Sheets that contain sulfur: ionisation energy and minimum direct gap

We take 6 sheets that contain sulfur and compare their ionisation energy and minimum direct gap, calculated with HSE06@PBE using GPAW. We used structures already relaxed with PBE+D3(BJ) and did not relax them again.

<table>
<tr><th>crystal</th><th>form</th><th>ionisation energy (eV)</th><th>minimum direct gap (eV)</th></tr>
<tr><td>Hf2Se3S</td><td>2 layers</td><td>6.06</td><td>1.4</td></tr>
<tr><td>Bi4Se3S3</td><td>single layer</td><td>6.40</td><td>1.8</td></tr>
<tr><td>ReSeS</td><td>single layer</td><td>5.61</td><td>1.9</td></tr>
<tr><td>HfS3</td><td>2 layers</td><td>6.45</td><td>2.1</td></tr>
<tr><td>InS</td><td>turned 180°, S over a hollow</td><td>6.52</td><td>2.1</td></tr>
<tr><td>AgSO3F</td><td>2 layers</td><td>8.09</td><td>3.9</td></tr>
</table>

Crystals with a larger minimum direct gap tend to have a higher ionisation energy as well, though not in every case. The trend fails for ReSeS and Hf2Se3S. ReSeS leads in minimum direct gap, 1.9 eV to 1.4 eV, and yet its ionisation energy of 5.61 eV is lower than the 6.06 eV of Hf2Se3S.